### Crystals of space group P3m1: densities of states near the Fermi level

The following table gives densities of states near the Fermi level for 8 crystals of space group P3m1, as calculated by SIESTA 5.4.2 at the vdW-DF2 level. Crystal structures were relaxed with rev-vdW-DF2 before these calculations. The mean atomic mass is not a calculated result. It follows from the chemical formula.

```json
[
  {"crystal": "B2TeC", "mean atomic mass (u)": 40.31, "DOS within 0.2 eV of the Fermi level (states/eV per atom)": 0.2},
  {"crystal": "TiSnSe2S2", "mean atomic mass (u)": 64.77, "DOS within 0.2 eV of the Fermi level (states/eV per atom)": 0.1},
  {"crystal": "ReSnS4", "mean atomic mass (u)": 72.19, "DOS within 0.2 eV of the Fermi level (states/eV per atom)": 0.4},
  {"crystal": "TiWTe2Se2", "mean atomic mass (u)": 107.47, "DOS within 0.2 eV of the Fermi level (states/eV per atom)": 0.3},
  {"crystal": "GaGe2SbTe5", "mean atomic mass (u)": 108.30, "DOS within 0.2 eV of the Fermi level (states/eV per atom)": 0.3},
  {"crystal": "ZrWTe2Se2", "mean atomic mass (u)": 114.70, "DOS within 0.2 eV of the Fermi level (states/eV per atom)": 0.4},
  {"crystal": "NbWTe2Se2", "mean atomic mass (u)": 114.98, "DOS within 0.2 eV of the Fermi level (states/eV per atom)": 0.6},
  {"crystal": "ReWTe2Se2", "mean atomic mass (u)": 130.53, "DOS within 0.2 eV of the Fermi level (states/eV per atom)": 0.6}
]
```

In most cases, the higher the mean atomic mass, the higher the density of states near the Fermi level. GaGe2SbTe5 departs from the tendency relative to ReSnS4: mean atomic mass 108.30 u against 72.19 u, density of states near the Fermi level 0.3 states/eV per atom against 0.4 states/eV per atom. Its density of states near the Fermi level is thus lower although its mean atomic mass is higher. For the 4 entries that contain tungsten, the mean density of states near the Fermi level is 0.5 states/eV per atom. It is 0.2 states/eV per atom for all other entries.